Here are distance to the site's neighbours and density of states near the Fermi level for 9 point defects in crystals that contain titanium. None of these are measured. They were calculated with r2SCAN in the unnamed code.

```json
[
  {"crystal": "Ti3Au", "crystal structure": "Pm-3n", "defect": "Pd-doped, cell of 64 atoms", "mean distance to neighbours (Å)": 2.8234, "DOS within 0.4 eV of the Fermi level (states/eV per atom)": 1.0},
  {"crystal": "Ti4As3", "crystal structure": "I-43d", "defect": "Sc-doped, cell of 28 atoms", "mean distance to neighbours (Å)": 2.7958, "DOS within 0.4 eV of the Fermi level (states/eV per atom)": 0.7},
  {"crystal": "Ti3C2F", "crystal structure": "P-4m2", "defect": "N-doped, cell of 24 atoms", "mean distance to neighbours (Å)": 2.1793, "DOS within 0.4 eV of the Fermi level (states/eV per atom)": 0.6},
  {"crystal": "Ti2O3", "crystal structure": "R-3c", "defect": "4.17% F", "mean distance to neighbours (Å)": 2.1753, "DOS within 0.4 eV of the Fermi level (states/eV per atom)": 0.6},
  {"crystal": "Ti2Rh", "crystal structure": "I4/mmm", "defect": "5.56% Nb", "mean distance to neighbours (Å)": 2.9064, "DOS within 0.4 eV of the Fermi level (states/eV per atom)": 0.6},
  {"crystal": "Ti3Al8W", "crystal structure": "Amm2", "defect": "V-doped, cell of 36 atoms", "mean distance to neighbours (Å)": 2.7851, "DOS within 0.4 eV of the Fermi level (states/eV per atom)": 0.5},
  {"crystal": "Ti4O5", "crystal structure": "I4/m", "defect": "F-doped, cell of 36 atoms", "mean distance to neighbours (Å)": 2.2874, "DOS within 0.4 eV of the Fermi level (states/eV per atom)": 0.4},
  {"crystal": "Ti4AlRu5", "crystal structure": "P4/mmm", "defect": "12.5% Hf", "mean distance to neighbours (Å)": 2.8617, "DOS within 0.4 eV of the Fermi level (states/eV per atom)": 0.3},
  {"crystal": "Ba3TiTa2O9", "crystal structure": "P-3m1", "defect": "S-doped, cell of 45 atoms", "mean distance to neighbours (Å)": 2.3385, "DOS within 0.4 eV of the Fermi level (states/eV per atom)": 0.3}
]
```

Ti2Rh with 5.56% Nb has the largest distance to the site's neighbours, at 2.9064 Å. Ti2O3 with 4.17% F has the smallest, at 2.1753 Å. Knowing the density of states near the Fermi level of a crystal here does not help to guess its distance to the site's neighbours. 3 crystals here contain oxygen. Their mean distance to the site's neighbours is 2.2671 Å. For the others, it is 2.7253 Å.